For 19 crystals that contain calcium, the mean nearest-neighbour distance, density and minimum direct gap were calculated with optB88-vdW using SIESTA 5.4.2, and the results are given below.

| crystal | structure | mean nearest-neighbour distance (Å) | density (g/cm³) | minimum direct gap (eV) |
|---|---|---|---|---|
| CaCdBiF | P4/nmm | 2.73 | 6.98 | 0.4 |
| Ca2ZnCdO4 | P4/mmm | 2.34 | 5.16 | 1.0 |
| CaMgBiF | P4/nmm | 2.69 | 5.39 | 1.1 |
| CaCdPF | P4/nmm | 2.56 | 4.52 | 1.3 |
| CaZnO2 | P-4m2 | 2.09 | 4.29 | 1.8 |
| Ca5Se4O | I4/mmm | 2.70 | 3.69 | 1.9 |
| CaTiO3 | cubic perovskite | 2.10 | 3.89 | 2.4 |
| Ca3Ti2SnO9 | P4/mmm | 2.11 | 4.31 | 2.4 |
| CaTi2SnO6 | P4mm | 1.99 | 4.61 | 2.7 |
| CaTi2PbO6 | P4mm | 2.03 | 5.90 | 2.7 |
| Ca2SiGeN4 | I-4 | 1.96 | 3.83 | 3.6 |
| CaTiO3 | R-3 | 1.97 | 3.67 | 3.7 |
| CaMgCd2Cl8 | P2/m | 2.63 | 3.17 | 3.7 |
| CaHfTa2O8 | P2 | 1.98 | 7.83 | 4.0 |
| Ca2H2BrCl | P4mm | 2.52 | 3.05 | 4.1 |
| CaMgO2 | Pmmn | 2.20 | 3.37 | 4.3 |
| CaCO3 | R-3c | 1.52 | 2.69 | 5.0 |
| CaCl2 | Pnnm | 2.75 | 2.21 | 5.4 |
| SrCaF4 | R-3m | 2.39 | 3.79 | 7.1 |

The highest density in the table belongs to CaHfTa2O8 (7.83 g/cm³), the lowest to CaCl2 (2.21 g/cm³). As a tendency, minimum direct gap and density move in opposite directions across these crystals. Compare CaHfTa2O8 and CaZnO2: the minimum direct gap is 4.0 eV for CaHfTa2O8 and 1.8 eV for CaZnO2, yet the density of CaHfTa2O8, 7.83 g/cm³, is higher than that of CaZnO2, 4.29 g/cm³. Calculations like these do not tell whether every listed crystal can be made. Some have never been made and exist only on paper.